The table below gives the maximum zone-centre phonon frequency without LO shift, Poisson's ratio, longitudinal speed of sound and Debye temperature of 11 crystals that contain niobium, calculated with r2SCAN in VASP.

| crystal | structure | max. phonon at Γ, no LO shift (cm⁻¹) | Poisson's ratio | longitudinal speed of sound (km/s) | elastic Debye temperature (K) |
|---|---|---|---|---|---|
| NbN | WC type | 533.5 | 0.222 | 8.8 | 783.9 |
| NbSiAs | P4/nmm | 413.2 | 0.250 | 6.6 | 494.4 |
| NbW | Fd-3m | 252.5 | 0.364 | 5.0 | 302.9 |
| NbMo | CsCl type | 255.9 | 0.345 | 6.0 | 378.6 |
| TaNbBi2 | Imm2 | 207.0 | 0.324 | 3.8 | 229.7 |
| Ba2YNbO6 | Fm-3m | 808.2 | 0.259 | 6.6 | 501.0 |
| NbP | WC type | 367.2 | 0.243 | 7.4 | 564.9 |
| NbSiBi | P4/nmm | 365.8 | 0.212 | 5.0 | 368.7 |
| NbAlRu2 | Heusler | 307.8 | 0.272 | 6.9 | 519.2 |
| NbCoSi | half-Heusler | 335.7 | 0.261 | 7.3 | 563.1 |
| NbW | Cmmm | 230.5 | 0.368 | 5.0 | 301.2 |

In most cases, a crystal whose maximum zone-centre phonon frequency without LO shift is higher has a lower Poisson's ratio. Compare Ba2YNbO6 with NbSiBi: the maximum zone-centre phonon frequency without LO shift is 808.2 cm⁻¹ for Ba2YNbO6 and 365.8 cm⁻¹ for NbSiBi, so Ba2YNbO6 has the higher maximum zone-centre phonon frequency without LO shift. Its Poisson's ratio, however, is higher, 0.259 against 0.212.